The entries of the following table give the change in volume per atom, substitution energy, density of states near the Fermi level and distance to the site's neighbours of 13 point defects in crystals that contain indium, as computed with r2SCAN in the unnamed plane-wave code.

| crystal | crystal structure | defect | change in volume (%) | substitution energy (eV) | DOS within 0.4 eV of the Fermi level (states/eV per atom) | mean distance to neighbours (Å) |
|---|---|---|---|---|---|---|
| InAs | rock salt | P-doped, cell of 32 atoms | -0.61 | 0.133 | 0.524 | 2.78 |
| Ca2InN | Cmcm | O-doped, cell of 32 atoms | -1.20 | -4.488 | 0.207 | 2.44 |
| Sc3InN | Pm-3m | Pb-doped, cell of 35 atoms | 0.12 | 0.271 | 0.480 | 3.17 |
| Zr3InN2 | P6_3/mmc | P-doped, cell of 36 atoms | 2.54 | 2.107 | 0.441 | 2.48 |
| In2Ag9Sn | P2/m | Mg-doped, cell of 24 atoms | 0.51 | -0.384 | 0.286 | 2.98 |
| GaIn3GeTe5 | Imm2 | P-doped, cell of 30 atoms | -2.01 | 0.596 | 0.365 | 2.70 |
| Ga3In5Ir4 | P-43m | Cd-doped, cell of 24 atoms | 1.23 | 0.562 | 0.409 | 2.77 |
| Sc6In2CN | Fm-3m | Cd-doped, cell of 40 atoms | 0.00 | 0.790 | 0.298 | 3.17 |
| Ti3In3Ir2 | P-62m | Sc-doped, cell of 24 atoms | 1.25 | -0.410 | 0.419 | 2.95 |
| GaInTe2 | R-3m | Cd-doped, cell of 52 atoms | -0.25 | -0.081 | 0.379 | 3.04 |
| BaIn9Ir2 | P6/mmm | Co-doped, cell of 24 atoms | -1.32 | 1.089 | 0.233 | 2.74 |
| ScGaInSb3 | I4mm | Hg-doped, cell of 30 atoms | -0.33 | 0.597 | 0.426 | 3.04 |
| GaInSbAs | R3m | Sn-doped, cell of 28 atoms | -0.32 | 0.848 | 0.137 | 2.70 |

The two ends of the range in substitution energy are marked by P-doped Zr3InN2, with 2.107 eV, and by O-doped Ca2InN, with -4.488 eV. Neither a rising nor a falling tendency of the distance to the site's neighbours with the substitution energy can be made out in these data.